A table of crystals that contain tantalum with their Young's modulus, elastic constant C44, elastic constant C33 and product of resistivity and mean free path

The table below listed the Young's modulus, elastic constant C44, elastic constant C33 and product of resistivity and mean free path of 8 crystals that contain tantalum, all calculated with PBEsol in VASP 6.6.1.

```
crystal	Young's modulus (GPa)	C44 (GPa)	C33 (GPa)	resistivity × mean free path (×10⁻¹⁶ Ω m²)
TaVMoP3 (P3m1)	334.1	201.8	434.62	17.2
TaNb2CN2 (P-6m2)	503.8	178.8	819.63	13.6
Ta3VN2 (P3m1)	338.0	120.2	449.79	10.7
Ta2AlCu (P4/mmm)	187.0	119.5	245.95	10.4
TaNb2Ru3 (P4/mmm)	186.2	61.4	328.87	7.5
TiTa2Mo3 (P4/mmm)	155.7	41.0	322.23	5.6
Ti2Ta3 (I4/mmm)	83.4	33.0	194.04	4.8
ZrTaGe2 (P4/mmm)	158.3	28.9	355.72	13.9
```

The largest product of resistivity and mean free path in the table belonged to TaVMoP3, at 17.2 ×10⁻¹⁶ Ω m², while Ti2Ta3 had the smallest product of resistivity and mean free path, at 4.8 ×10⁻¹⁶ Ω m². When the crystals were compared by product of resistivity and mean free path and by elastic constant C33, a larger product of resistivity and mean free path was mostly matched by a higher elastic constant C33. One exception was TaVMoP3. Its product of resistivity and mean free path of 17.2 ×10⁻¹⁶ Ω m² was larger than the 13.6 ×10⁻¹⁶ Ω m² of TaNb2CN2, but its elastic constant C33 of 434.62 GPa was lower than the 819.63 GPa of TaNb2CN2.